Calculated surface energy and work function of 12 films with (010) faces are given below. Method: PBE. Program: VASP.

| crystal | crystal structure | film | surface energy (J/m²) | work function (eV) |
|---|---|---|---|---|
| PtIrO4(010) | Cmmm | 9.7 Å | 1.2 | 6.3 |
| NbW2(010) | Fmmm | 6.8 Å | 3.0 | 4.7 |
| ZrGa2(010) | Cmmm | 13.0 Å | 1.2 | 3.9 |
| CoTe2(010) | Pnnm | 9.4 Å | 0.4 | 4.7 |
| ZrHfN(010) | Cmmm | 3.8 Å | 2.0 | 3.5 |
| TaW2CN2(010) | Amm2 | 4.4 Å | 2.7 | 4.5 |
| Ga(010) | Cmce | 3.9 Å | 0.6 | 4.0 |
| TaNb5P6(010) | Imm2 | 15.1 Å | 2.6 | 4.6 |
| In2Ni3Sb2(010) | Cm | 6.1 Å | 0.9 | 4.4 |
| IrMoO5(010) | Amm2 | 7.9 Å | 0.5 | 5.3 |
| CoCuSi2(010) | Pmn2_1 | 5.2 Å | 1.7 | 4.8 |
| NiSi(010) | Pmmn | 11.4 Å | 1.6 | 4.9 |

Of the crystals listed, NbW2(010) has the highest surface energy and CoTe2(010) the lowest. Sorting by work function gives no clear pattern in surface energy.